We calculated the volume per atom and density of 17 crystals of space group Pm with PBE in CP2K 2026.2. The table collects the results. The mean atomic mass is not computed but derived from the chemical formula.

\begin{tabular}{lrrr}
\hline
crystal & volume per atom (Å³) & mean atomic mass (u) & density (g/cm³) \\
\hline
In3Ag3SnSb & 25.089 & 113.6 & 7.5 \\
Ti4Ni4PtSi2Ge & 13.903 & 62.5 & 7.5 \\
ReMo3Sb2S4 & 19.645 & 84.6 & 7.1 \\
AlB5As6 & 15.528 & 44.2 & 4.7 \\
TiCoNi2Ge4 & 14.803 & 64.3 & 7.2 \\
WSnO5 & 13.822 & 54.6 & 6.6 \\
Al5CuPt2 & 15.077 & 73.6 & 8.1 \\
CoNiPd2Ge4 & 15.167 & 77.6 & 8.5 \\
TaNb3Se6 & 20.643 & 93.3 & 7.5 \\
TaNbO5 & 14.003 & 50.6 & 6.0 \\
FeOsSb3As & 20.340 & 114.4 & 9.3 \\
Ir4Si3Ge & 14.871 & 115.7 & 12.9 \\
Ti2SnPb3O9 & 14.815 & 65.3 & 7.3 \\
Si5GeSn2 & 24.438 & 56.3 & 3.8 \\
Cd4Te2SeS & 32.213 & 102.0 & 5.3 \\
MgZn7O8 & 12.466 & 38.1 & 5.1 \\
Si4GeSnP8 & 21.904 & 39.4 & 3.0 \\
\hline
\end{tabular}

The crystals with a higher density mostly also have a higher mean atomic mass. Ti4Ni4PtSi2Ge runs against this tendency: its density is higher than that of Cd4Te2SeS (7.5 g/cm³ vs. 5.3 g/cm³), but its mean atomic mass is lower (62.5 u vs. 102.0 u). The lower density of Cd4Te2SeS relative to Ti4Ni4PtSi2Ge, despite heavier atoms, follows from its larger volume per atom: 32.213 Å³ for Cd4Te2SeS and 13.903 Å³ for Ti4Ni4PtSi2Ge.